This screening covers 6 crystals of space group Pm-3m. For each crystal, the density of states near the Fermi level, product of resistivity and mean free path and Young's modulus were computed at the PBE level using VASP.

\begin{tabular}{lrrr}
\hline
crystal & DOS within 0.2 eV of the Fermi level (states/eV per atom) & resistivity × mean free path (×10⁻¹⁶ Ω m²) & Young's modulus (GPa) \\
\hline
Fe3PdN & 0.841 & 10.806 & 220.5 \\
ScRh3B & 0.667 & 12.034 & 253.7 \\
Sc3TlB & 0.901 & 17.864 & 132.5 \\
Sc3AlN & 0.479 & 19.373 & 204.4 \\
Sc3PbC & 0.526 & 20.234 & 181.5 \\
Ca3GeAs & 0.937 & 22.579 & 47.4 \\
\hline
\end{tabular}

Crystals with a larger product of resistivity and mean free path tend to have a lower Young's modulus. The trend is not strict. ScRh3B and Fe3PdN run against this trend. ScRh3B has the larger product of resistivity and mean free path (12.034 ×10⁻¹⁶ Ω m² against 10.806 ×10⁻¹⁶ Ω m²). Yet its Young's modulus is higher, at 253.7 GPa against 220.5 GPa. Of all crystals listed, ScRh3B has the highest Young's modulus (253.7 GPa). Ca3GeAs has the lowest Young's modulus (47.4 GPa).